Using FLEUR at the PBE level, the band gaps were computed for 6 crystals of space group F-43m that contain oxygen, and the table below reports them. These calculations start from structures relaxed in a preceding step with PBEsol. The mean atomic mass is not a calculated result. It follows directly from the chemical formula.

| crystal | mean atomic mass (u) | band gap (eV) |
|---|---|---|
| SrHfNbPbO6 | 66.22 | 0.00 |
| ZnIn4CdO8 | 54.65 | 1.18 |
| ZnGa4CdO8 | 41.76 | 2.08 |
| SrHfTiSnO6 | 52.87 | 2.37 |
| ZnAl4CdO8 | 29.55 | 3.29 |
| Mg4TiSiO8 | 21.51 | 4.69 |

Across the table, crystals with a higher mean atomic mass mostly have a smaller band gap, although the link is not strict. One exception is SrHfTiSnO6 compared with ZnGa4CdO8. Although the mean atomic mass of SrHfTiSnO6 is higher, at 52.87 u against 41.76 u, its band gap of 2.37 eV is larger than the 2.08 eV of ZnGa4CdO8. With one element stepping down its group through ZnAl4CdO8 3.29 eV, ZnGa4CdO8 2.08 eV, ZnIn4CdO8 1.18 eV, the band gap falls from each member to the next. Among all entries, Mg4TiSiO8 shows the largest band gap and SrHfNbPbO6 the smallest band gap, with values of 4.69 eV and 0.00 eV respectively.